# Calculated band gaps of crystals of space group P4/mmm that contain oxygen

For 8 crystals of space group P4/mmm that contain oxygen we computed the band gaps at the PBEsol level in VASP. The results are given in the following table. We took structures that had already been relaxed with PBE. Unlike the other columns, the mean atomic mass is simply worked out from the formula.

| crystal | band gap (eV) | mean atomic mass (u) |
|---|---|---|
| La2AlCoO6 | 0.00 | 45.97 |
| K2TaNbO6 | 1.50 | 44.80 |
| LaGa2BiO6 | 2.43 | 58.33 |
| NbBrO2 | 0.80 | 51.20 |
| BaSc2HfO6 | 1.51 | 50.17 |
| LiTi2BiO6 | 1.92 | 40.76 |
| RbYCr2O6 | 0.00 | 37.44 |
| Ca2TiSnO6 | 1.72 | 34.27 |

For this set of crystals, knowing the mean atomic mass tells us little about the band gap.